The mean nearest-neighbour distance and lattice parameter b of 8 crystals of space group Fmmm that contain selenium were determined by PBE calculations in GPAW and are presented below.

```
crystal    mean nearest-neighbour distance (Å)    b (Å)
Cs2Ni3Se4                                2.633  10.6672
Al2TeSe                                  2.675  11.3374
GaAgTeSe                                 2.676  10.1013
Ga2TeSe                                  2.724  11.3298
GaInTeSe                                 2.735  11.7439
GaTlTeSe                                 2.751  11.8313
Cs2Pd3Se4                                2.782  11.2809
Hg2TeSe                                  2.869   9.0791
```

The lattice parameter b ranges from 9.0791 Å for Hg2TeSe to 11.8313 Å for GaTlTeSe. The mean nearest-neighbour distance and the lattice parameter b do not appear to be correlated in any systematic way for these crystals.